The values in the table below are the maximum atomic spin moment, volume per atom and density of 6 crystals of two elements, calculated with r2SCAN using VASP.

```
crystal            max. spin moment of an atom (μB)  volume per atom (Å³)  density (g/cm³)
MnS (wurtzite)                                 4.48                 22.51             3.21
CoH3 (ReO3 type)                               1.24                  7.52             3.42
GdS (rock salt)                                6.75                 21.80             7.21
Fe4Ni (Fmmm)                                   2.79                 11.51             8.14
HfCo (CsCl type)                               1.42                 15.81            12.47
Co3W (Cu3Au type)                              0.46                 11.27            13.28
```

The volume per atom and the maximum atomic spin moment broadly go together here, so that a larger volume per atom usually comes with a larger maximum atomic spin moment. An example that does not follow the pattern is MnS, whose volume per atom of 22.51 Å³ exceeds the 21.80 Å³ of GdS, while the maximum atomic spin moment of MnS (4.48 μB) is smaller than that of GdS (6.75 μB).

Of all the crystals in the table, MnS has the largest volume per atom, at 22.51 Å³, while CoH3 has the smallest, at 7.52 Å³. If you separate out the 3 crystals that contain cobalt, their mean volume per atom is 11.53 Å³, against 18.61 Å³ for the remaining ones.